# Table of density of states near the Fermi level, maximum atomic spin moment and degree of spin polarisation near the Fermi level for crystals that contain ruthenium

For 9 crystals that contain ruthenium, density of states near the Fermi level, maximum atomic spin moment and degree of spin polarisation near the Fermi level were calculated with AM05 in Quantum ESPRESSO and are given in the table. These calculations used structures relaxed previously with PBEsol.

| crystal | DOS within 0.2 eV of the Fermi level (states/eV per atom) | max. spin moment of an atom (μB) | degree of spin polarisation (%) |
|---|---|---|---|
| AlRhRu (Pmmm) | 1.3 | 0.34 | 2 |
| SrCaRu2O6 (Imm2) | 0.7 | 0.65 | 5 |
| SrRuO3 (cubic perovskite) | 0.7 | 0.61 | 11 |
| Cu2AgRu (I-4m2) | 1.2 | 0.26 | 15 |
| CoNiRu2 (P2/m) | 1.6 | 1.77 | 20 |
| GaFe2Ru (Heusler) | 1.1 | 2.26 | 37 |
| FeRuBi2O6 (R3) | 0.6 | 3.38 | 39 |
| Fe2RuPb (Heusler) | 1.2 | 2.38 | 53 |
| Fe2RuBiO6 (R3) | 0.5 | 3.37 | 83 |

The maximum atomic spin moment ranged from 0.26 μB for Cu2AgRu to 3.38 μB for FeRuBi2O6. On the whole, a larger maximum atomic spin moment went with a higher degree of spin polarisation near the Fermi level in this table. Against this tendency, SrCaRu2O6 had a larger maximum atomic spin moment than Cu2AgRu (0.65 μB and 0.26 μB) but a lower degree of spin polarisation near the Fermi level (5 % and 15 %).